Maximum shift of a host atom, gap between filled and empty levels and outward shift of the neighbours in a set of point defects in crystals that contain arsenic

The maximum shift of a host atom, gap between filled and empty levels and outward shift of the neighbours shown below were not measured but calculated, with PBEsol in the unnamed code, for 7 point defects in crystals that contain arsenic.

```
crystal    crystal structure                                             defect  max. shift of a host atom (Å)  gap between filled and empty levels (eV)  mean outward shift of neighbours (Å)
Al2In3As5                R3m  In-on-Al antisite (site 1 of 2), cell of 40 atoms                           0.15                                     0.196                                  0.12
GaInAs2                  R3m                As-on-In antisite, cell of 28 atoms                           0.10                                     0.000                                 -0.02
Al5SbAs3P                R3m  Sb-on-As antisite (site 2 of 3), cell of 70 atoms                           0.15                                     0.394                                  0.14
In6As5P                   Cm  In-on-As antisite (site 4 of 5), cell of 36 atoms                           0.14                                     0.000                                  0.12
AlInSbAs                P3m1                Sb-on-In antisite, cell of 36 atoms                           0.14                                     0.315                                  0.12
RuAs2                   Pnnm                       As vacancy, cell of 23 atoms                           0.29                                     0.000                                  0.16
InAs             zinc blende                As-on-In antisite, cell of 32 atoms                           0.03                                     0.286                                 -0.03
```

The mean gap between filled and empty levels is 0.302 eV for the 3 crystals that contain aluminium and 0.071 eV for the crystals that remain. For these crystals, the outward shift of the neighbours varies without any clear link to the gap between filled and empty levels.